The following table reports calculated density, lattice parameter a and minimum optical phonon frequency for 14 crystals with the Heusler structure, obtained with MACE-MPA-0 in MACE.

| crystal | density (g/cm³) | a (Å) | min. optical phonon at Γ (cm⁻¹) |
|---|---|---|---|
| Ba2NdIn | 5.551 | 8.61 | 32.1 |
| Ba2AgSb | 5.585 | 8.43 | 58.3 |
| CsNa2P | 3.223 | 7.56 | 97.2 |
| YTlAu2 | 12.702 | 7.11 | 57.9 |
| Li2LaGa | 4.555 | 6.87 | 101.8 |
| Ag2AuSn | 11.275 | 6.79 | 72.0 |
| CoAg2Sn | 9.373 | 6.53 | 96.3 |
| TiNbAl2 | 4.772 | 6.47 | 26.1 |
| TaNbMo2 | 11.424 | 6.47 | 175.0 |
| NbNiMo2 | 9.476 | 6.22 | 104.4 |
| TiAl2Ru | 5.715 | 6.18 | 112.6 |
| Ni2MoSn | 9.709 | 6.10 | 114.2 |
| AlCu2Pt | 10.713 | 6.00 | 150.6 |
| MnBe2Co | 5.831 | 5.32 | 207.3 |

In general, the minimum optical phonon frequency decreases as the lattice parameter a increases, so that a larger lattice parameter a mostly goes with a lower minimum optical phonon frequency. This trend is not without exceptions. CsNa2P has a larger lattice parameter a than TiNbAl2 (7.56 Å against 6.47 Å), yet its minimum optical phonon frequency is higher (97.2 cm⁻¹ against 26.1 cm⁻¹).